**Crystals of space group P3m1: calculated elastic constant C13, mean nearest-neighbour distance and maximum zone-centre phonon frequency without LO shift**

The following table summarises elastic constant C13, mean nearest-neighbour distance and maximum zone-centre phonon frequency without LO shift for 21 crystals of space group P3m1. The values were computed in MACE 0.3.16 at the MACE-MPA-0+D3(BJ) level.

\begin{tabular}{lrrr}
\hline
crystal & C13 (GPa) & mean nearest-neighbour distance (Å) & max. phonon at Γ, no LO shift (cm⁻¹) \\
\hline
Li4I3Cl & 8.11 & 2.578 & 410.9 \\
ZrSeS & 8.14 & 2.601 & 302.0 \\
Zn2SbI & 8.67 & 2.637 & 211.6 \\
In8Se7S & 9.77 & 2.645 & 260.6 \\
Sn5SeS9 & 11.43 & 2.585 & 350.7 \\
Sn4TeS7 & 11.97 & 2.603 & 310.0 \\
SiGeN2 & 18.16 & 1.813 & 727.6 \\
CuAsPCl & 18.62 & 2.441 & 248.1 \\
CeSO & 22.17 & 2.457 & 380.3 \\
MgZnCdTe3 & 30.48 & 2.731 & 262.0 \\
CuSbPCl & 32.92 & 2.509 & 241.3 \\
Cd3Hg3Se5S & 33.65 & 2.640 & 252.1 \\
GaBSbP & 34.94 & 2.156 & 447.3 \\
Zn3Cd3Se5S & 37.10 & 2.489 & 305.6 \\
Be3Cd3Se5S & 43.04 & 2.322 & 568.1 \\
Zn3Cd2HgS6 & 44.32 & 2.409 & 320.1 \\
BaGeCO & 44.99 & 2.117 & 449.9 \\
Si7SnC8 & 78.80 & 1.900 & 873.5 \\
Si4SnC5 & 80.31 & 1.905 & 847.3 \\
Si5SnC6 & 82.96 & 1.900 & 862.8 \\
GdScO3 & 104.79 & 2.169 & 541.2 \\
\hline
\end{tabular}

A higher elastic constant C13 mostly goes with a smaller mean nearest-neighbour distance. One departure from this is found for Zn3Cd2HgS6 compared with SiGeN2. The elastic constant C13 is higher for Zn3Cd2HgS6 (44.32 GPa against 18.16 GPa), but the mean nearest-neighbour distance is larger (2.409 Å against 1.813 Å).

Values of the elastic constant C13 range from 8.11 GPa for Li4I3Cl to 104.79 GPa for GdScO3. The 4 crystals that contain carbon have a mean elastic constant C13 of 71.77 GPa, the others one of 28.13 GPa.